Density, maximum zone-centre phonon frequency without LO shift and volume per atom of crystals of two elements

For 9 crystals of two elements, we calculated the density, maximum zone-centre phonon frequency without LO shift and volume per atom with PET-OMat-S in UPET 0.3.1, and the results are gathered in the table below. The mean atomic mass follows from the formula and does not depend on the calculations.

```
crystal  structure  density (g/cm³)  max. phonon at Γ, no LO shift (cm⁻¹)  volume per atom (Å³)  mean atomic mass (u)
ZrTe       WC type            7.497                                   208                 24.24                 109.4
MgHf          R-3m            7.622                                   220                 22.09                 101.4
Mg3S2          R32            2.150                                   283                 21.17                  27.4
Ta2Cu       P4/mmm           13.045                                   236                 18.05                 141.8
MnPt     CsCl type           13.639                                   194                 15.22                 125.0
NiRu7        Im-3m           11.464                                   212                 13.87                  95.8
Co2Rh       I4/mcm            9.196                                   328                 13.29                  73.6
Co9Cu5        P3m1            8.997                                   296                 11.18                  60.6
Fe2Ni3       P-3m1            8.581                                   292                 11.14                  57.6
```

Co2Rh has the highest maximum zone-centre phonon frequency without LO shift of the table, 328 cm⁻¹. At the other end is MnPt, with 194 cm⁻¹. Crystals with a higher maximum zone-centre phonon frequency without LO shift mostly have a lower mean atomic mass, although this is a tendency rather than a strict rule. Not every pair follows this. Although Co2Rh has a higher maximum zone-centre phonon frequency without LO shift than Mg3S2 (328 cm⁻¹ against 283 cm⁻¹), its mean atomic mass is higher (73.6 u against 27.4 u). Ta2Cu and ZrTe form a further exception. The maximum zone-centre phonon frequency without LO shift of Ta2Cu is higher (236 cm⁻¹ against 208 cm⁻¹ for ZrTe), while the mean atomic mass of Ta2Cu is higher, with 141.8 u against 109.4 u.